# Table of mean nearest-neighbour distance and formation energy for crystals that contain lead

The mean nearest-neighbour distance and formation energy of 11 crystals that contain lead were calculated with MACE-MPA-0, using MACE, and are given in the table.

| crystal | structure | mean nearest-neighbour distance (Å) | formation energy (eV/atom) |
|---|---|---|---|
| BaPbS2O8 | Pmc2_1 | 1.685 | -2.0217 |
| BaTi3Pb2O9 | P3m1 | 2.023 | -2.7182 |
| PbTiO3 | I4/mcm | 2.134 | -2.4349 |
| TaAlPb2O6 | Fm-3m | 2.135 | -2.3627 |
| HfTiPb2O6 | I4/m | 2.140 | -2.5787 |
| SnPbO3 | P4mm | 2.161 | -1.5254 |
| HfSnPb2O6 | I4mm | 2.164 | -2.1345 |
| LaSn2PbO6 | R32 | 2.215 | -2.0072 |
| Si2Ge5Sn2Pb | C2 | 2.498 | 0.1087 |
| Ni3Pb | Cu3Au type | 2.690 | 0.1526 |
| Pb4TeSeS2 | R3m | 3.078 | -0.5106 |

The mean nearest-neighbour distance of Pb4TeSeS2, 3.078 Å, is the largest in the table. That of BaPbS2O8, 1.685 Å, is the smallest. On the whole, mean nearest-neighbour distance follows formation energy: the higher the formation energy, the larger the mean nearest-neighbour distance, with exceptions. One exception: the formation energy of BaPbS2O8 is higher than that of HfTiPb2O6, -2.0217 eV/atom against -2.5787 eV/atom, yet its mean nearest-neighbour distance, 1.685 Å, is smaller than 2.140 Å.